# Table of defect formation energy, maximum shift of a host atom and outward shift of the neighbours for point defects in crystals that contain tellurium

Listed below are the defect formation energy, maximum shift of a host atom and outward shift of the neighbours of 13 point defects in crystals that contain tellurium. The numbers come from calculations with MACE-MPA-0 as the method and MACE as the code.

```
crystal     crystal structure                                                                          defect  defect formation energy (eV)  max. shift of a host atom (Å)  mean outward shift of neighbours (Å)
Mg4TeSe3                   Cm                                      Mg vacancy (site 1 of 4), cell of 31 atoms                         3.080                          0.321                                  −0.1
BaAl4PbTe8               P422                                      Al vacancy (site 2 of 2), cell of 27 atoms                         2.676                          0.758                                  −0.2
CaPbTe2                P4/mmm                                             Pb-on-Ca antisite, cell of 32 atoms                         2.526                          0.044                                   0.0
GeSb2Te4                    –                              Te vacancy (next to 6 Sb), sheet, cell of 27 atoms                         1.344                          0.321                                  −0.1
ZrTiTe2Se2                  –                     Te vacancy (next to 2 Ti and 1 Zr), sheet, cell of 35 atoms                         1.115                          0.352                                   0.3
Sn3PbTe4                 Cmmm                               Te-on-Sn antisite (site 2 of 2), cell of 32 atoms                         1.106                          0.123                                   0.0
Ge2Sb2Te5                  Cm                                      Te vacancy (site 3 of 5), cell of 35 atoms                         1.022                          0.446                                   0.1
Tl2HgSiTe4              I-42m                                                    Hg vacancy, cell of 31 atoms                         0.992                          0.448                                   0.1
GeTe                       Cm  Ge-on-Te antisite, −1.6% biaxial strain in the (10-10) plane, cell of 32 atoms                         0.910                          0.321                                  −0.2
GeBiSbTe4                   –                                             Sb vacancy, sheet, cell of 27 atoms                         0.827                          0.486                                  −0.1
PbTe                rock salt                                             Te-on-Pb antisite, cell of 32 atoms                         0.665                          0.127                                  −0.1
GeSnSb4Te8                P-1                                      Sb vacancy (site 1 of 2), cell of 27 atoms                         0.388                          0.199                                  −0.1
PbBi2Te4                    –                                      Bi-on-Pb antisite, sheet, cell of 28 atoms                         0.331                          0.057                                  −0.1
```

In these data the defect formation energy does not follow the maximum shift of a host atom in any evident way. No crystal here exceeds the Mg vacancy in Mg4TeSe3 in defect formation energy, which reaches 3.080 eV, and none falls below the Bi-on-Pb antisite in PbBi2Te4, which comes to 0.331 eV.

The energies listed are for neutral defects, where atoms are exchanged with the pure elements.